**Table of longitudinal speed of sound, density, maximum zone-centre phonon frequency without LO shift and formation energy for crystals that contain molybdenum**

I ran PBEsol calculations in GPAW for 8 crystals that contain molybdenum. The table gives their longitudinal speed of sound, density, maximum zone-centre phonon frequency without LO shift and formation energy.

| crystal | longitudinal speed of sound (km/s) | density (g/cm³) | max. phonon at Γ, no LO shift (cm⁻¹) | formation energy (eV/atom) |
|---|---|---|---|---|
| TaMo2SiC4 (P3m1) | 6.25 | 7.6 | 743 | 0.24 |
| TiMo2SiC4 (P3m1) | 7.25 | 5.4 | 781 | 0.19 |
| WMo2 (I4/mmm) | 5.95 | 13.5 | 259 | -0.01 |
| Ta2Mo (P-3m1) | 4.58 | 15.1 | 203 | -0.09 |
| Ga12Mo (Im-3) | 4.50 | 7.2 | 216 | -0.10 |
| MoSi2 (P6_222) | 8.25 | 6.3 | 416 | -0.57 |
| CaMoSe4 (I4_1/a) | 3.18 | 4.7 | 335 | -0.64 |
| HfMoN2F2 (P-4m2) | 6.31 | 8.7 | 650 | -1.55 |

Crystals with a higher maximum zone-centre phonon frequency without LO shift mostly have a higher longitudinal speed of sound as well. It is a tendency, not a strict rule. Against this, TaMo2SiC4 has a higher maximum zone-centre phonon frequency without LO shift than MoSi2 (743 cm⁻¹ against 416 cm⁻¹). Its longitudinal speed of sound, 6.25 km/s, is lower than that of MoSi2, 8.25 km/s. Split the table by whether the crystals contain silicon. The 3 that do average 7.25 km/s in longitudinal speed of sound, the others 4.90 km/s.